Below are the density and minimum optical phonon frequency of 11 crystals that contain tungsten. The values are results of SevenNet-0+D3(BJ) calculations carried out with SevenNet. The mean atomic mass is not a result of the calculations. It follows directly from the chemical formula.

| crystal | structure | density (g/cm³) | min. optical phonon at Γ (cm⁻¹) | mean atomic mass (u) |
|---|---|---|---|---|
| WMoTe4 | Cm | 9.0 | 45.52 | 131.7 |
| WTeSe | P-3m1 | 9.6 | 16.77 | 130.1 |
| WTeSe | R3m | 9.6 | 87.81 | 130.1 |
| W4Te3Se5 | P3m1 | 9.6 | 10.02 | 126.1 |
| WMoTe2Se2 | P-6m2 | 8.7 | 17.55 | 115.5 |
| W4Te3S5 | Pm | 8.8 | 12.59 | 106.5 |
| WMoSe4 | P-6m2 | 8.2 | 16.71 | 99.3 |
| W2SeS3 | P-3m1 | 8.3 | 15.62 | 90.5 |
| Cu2WP2Cl2 | Fmm2 | 4.8 | 48.66 | 63.4 |
| HfWSi2O8 | Imm2 | 7.5 | -107.97 | 45.5 |
| AlGaWO6 | P-42_1m | 6.8 | 86.60 | 41.8 |

The values show no clear connection between mean atomic mass and minimum optical phonon frequency. The highest minimum optical phonon frequency in the table is that of WTeSe (R3m), 87.81 cm⁻¹, and the lowest is that of HfWSi2O8, -107.97 cm⁻¹.

In the table of phonon frequencies, a negative value denotes an imaginary frequency. An imaginary frequency indicates that the structure is not stable in this form.